Calculated Young's modulus, elastic constant C13 and Poisson's ratio for crystals of three elements

Each row is one of 8 crystals of three elements. The columns give Young's modulus, elastic constant C13 and Poisson's ratio. Every value was calculated with MACE-MPA-0, using MACE 0.3.16.

| crystal | structure | Young's modulus (GPa) | C13 (GPa) | Poisson's ratio |
|---|---|---|---|---|
| LaZrN2 | R-3m | 283.65 | 124 | 0.2458 |
| Zr2SeC | P6_3/mmc | 221.70 | 100 | 0.2549 |
| Al3CoCu | P3m1 | 200.69 | 75 | 0.2525 |
| GdScSi4 | I-4m2 | 60.87 | 74 | 0.3812 |
| AlGa2As3 | I-4m2 | 87.82 | 57 | 0.2934 |
| NiPdSn4 | P4/mmm | 58.82 | 51 | 0.3714 |
| SnPb3O6 | R-3 | 124.93 | 46 | 0.2770 |
| ZnPbTe2 | R-3m | 29.23 | 35 | 0.3928 |

Sorting by Young's modulus roughly reverses the order by Poisson's ratio. The crystals with a higher Young's modulus mostly show a lower Poisson's ratio. Not every pair fits. For Zr2SeC, the Young's modulus is 221.70 GPa, higher than the 200.69 GPa of Al3CoCu. Its Poisson's ratio of 0.2549 is higher than the 0.2525 of Al3CoCu. No crystal here exceeds ZnPbTe2 in Poisson's ratio, at 0.3928. None falls below LaZrN2, at 0.2458.